Listed below are 14 crystals that contain oxygen together with their minimum direct gaps. These values were obtained from rev-vdW-DF2+U calculations in VASP. The calculations were performed on structures that had been relaxed beforehand with PBEsol. The values of mean atomic mass were taken from the formulas and are not outputs of the calculations.

```
crystal    structure  mean atomic mass (u)  minimum direct gap (eV)
BaSn2PbO6       I4mm                    68                    1.092
SrTiAl2O6        R32                    29                    2.058
MgZnO2            Cm                    30                    2.375
MnGeO3           R-3                    35                    2.393
BaSrTi2O6       Pmm2                    42                    2.533
BaTi2PbO6       I4mm                    54                    2.618
TiMnO3           R-3                    30                    2.681
BaZr2PbO6       I4mm                    62                    3.429
ZrMnO3           R-3                    39                    3.562
SrZrAl2O6        R32                    33                    3.645
SrHfAl2O6        R32                    42                    3.739
BaSrHf2O6     P4/mmm                    68                    3.939
Hf2TiO6         C222                    56                    4.569
Al2O3           R-3c                    20                    6.215
```

Of the crystals in the table, Al2O3 has the largest minimum direct gap, at 6.215 eV, and BaSn2PbO6 has the smallest, at 1.092 eV. Within this set of crystals, the mean atomic mass shows no evident dependence on the minimum direct gap. A monotonic increase in minimum direct gap is seen down the group in the series SrTiAl2O6 2.058 eV, SrZrAl2O6 3.645 eV, SrHfAl2O6 3.739 eV. For the 3 crystals in the table that contain hafnium, the mean minimum direct gap amounts to 4.082 eV. The remaining crystals average 2.964 eV.